## Calculated layer spacing and mean nearest-neighbour distance of sheets that contain molybdenum

The table below lists the layer spacing and mean nearest-neighbour distance of 16 sheets that contain molybdenum, calculated with SevenNet-0+D3(BJ) in SevenNet 0.13.0.

| crystal | form | layer spacing (Å) | mean nearest-neighbour distance (Å) |
|---|---|---|---|
| WMoTe4 | 2 layers | 6.8534 | 2.719 |
| MoTeSe | 5 layers | 6.7297 | 2.603 |
| Mo2TeSeS2 | 2 layers | 6.5783 | 2.474 |
| WMoSe4 | 2 layers | 6.3877 | 2.533 |
| MoSe2 | 2 layers | 6.3835 | 2.533 |
| MoS2 | parallel, S over S | 6.3502 | 2.404 |
| Mo4Se5S3 | 2 layers | 6.2559 | 2.454 |
| Mo2Se3S | 2 layers | 6.2004 | 2.471 |
| MoSeS | 3 layers | 6.1244 | 2.452 |
| W2Mo2Se3S5 | 2 layers | 6.0813 | 2.434 |
| WMoSeS3 | 2 layers | 6.0625 | 2.423 |
| W2MoSeS5 | 2 layers | 6.0437 | 2.417 |
| W3MoS8 | 2 layers | 6.0042 | 2.408 |
| W2MoS6 | 2 layers | 5.9881 | 2.408 |
| WMoS4 | 3 layers | 5.9529 | 2.406 |
| ZrMo2O8 | 2 layers | 5.9027 | 1.809 |

Values of the mean nearest-neighbour distance extend from 2.719 Å in the case of WMoTe4 to 1.809 Å in the case of ZrMo2O8. A larger mean nearest-neighbour distance tends to go with a larger layer spacing, although the relation is not strict. Against this tendency, the layer spacing of WMoSeS3 is smaller than that of MoS2, 6.0625 Å as opposed to 6.3502 Å, even though WMoSeS3 has the larger mean nearest-neighbour distance of the two (2.423 Å as opposed to 2.404 Å).